Calculated elastic constant C33 and bulk modulus of crystals that contain sulfur

The table below gives the elastic constant C33 and bulk modulus of 7 crystals that contain sulfur, as calculated with PET-OMat-S in UPET. No calculation was needed for the mean atomic mass, since it follows from the formula.

```
crystal    structure  C33 (GPa)  mean atomic mass (u)  bulk modulus (GPa)
Mg3HgTe3S       P3m1         57                 86.05               36.85
AgSbS2           R3m        119                 73.44               54.36
CdZnS2          P3m1        111                 60.48               58.87
CdS        rock salt        108                 72.23               65.96
CuSbS2          R-3m         95                 62.36               72.73
Cd3SeS2         P3m1         83                 80.05               49.76
Hg8Se3S5        P3m1         78                125.12               44.99
```

- Of all crystals listed, AgSbS2 has the highest elastic constant C33, at 119 GPa, and Mg3HgTe3S the lowest, at 57 GPa.
- Where the elastic constant C33 is higher, the mean atomic mass is mostly lower.
- This does not hold for AgSbS2 and CuSbS2. The elastic constant C33 of AgSbS2 is higher (119 GPa against 95 GPa), but its mean atomic mass is higher, at 73.44 u against 62.36 u.